### Mean nearest-neighbour distance and surface energy for a set of films that contain silver

For 14 films that contain silver, the table gives mean nearest-neighbour distance and surface energy. The values come from PBEsol calculations run in Quantum ESPRESSO.

```
crystal         crystal structure    film  mean nearest-neighbour distance (Å)  surface energy (J/m²)
BaHfAg2O4(010)               C2/m   6.8 Å                               2.0633                  0.411
LaCoAgGe2(100)              I-4m2   8.4 Å                               2.5230                  1.240
ZrAg(110)                  P4/nmm   7.3 Å                               2.8401                  1.677
LaAgF4(11-20)                R-3m   8.3 Å                               2.3272                  0.423
AlAgO2(11-20)            P6_3/mmc   4.3 Å                               1.8663                  1.462
RhAgO2(10-10)            P6_3/mmc  10.6 Å                               2.0253                  1.150
CuAg(110)                  P4/nmm   4.0 Å                               2.4845                  1.360
NaAgCl2(110)               P4/mmm   5.5 Å                               2.6897                  0.166
TaAgO3(11-20)                R-3c   5.5 Å                               1.9508                  0.766
ScAg(110)               CsCl type   9.6 Å                               2.8274                  1.296
Cu2AgSn(11-20)              P-6m2   4.1 Å                               2.4880                  0.955
BaNiAgP2(100)               I-4m2   4.1 Å                               2.4211                  0.676
AgCl(10-10)              wurtzite  14.5 Å                               2.4984                  0.007
NiCu2Ag(100)                I-4m2   7.4 Å                               2.5069                  1.699
```

The mean nearest-neighbour distance and the surface energy of these crystals vary independently, as far as the table shows. Similar mean nearest-neighbour distances (2.4880 Å for Cu2AgSn(11-20), 2.4984 Å for AgCl(10-10)) do not bring similar surface energies here: 0.955 J/m² against 0.007 J/m².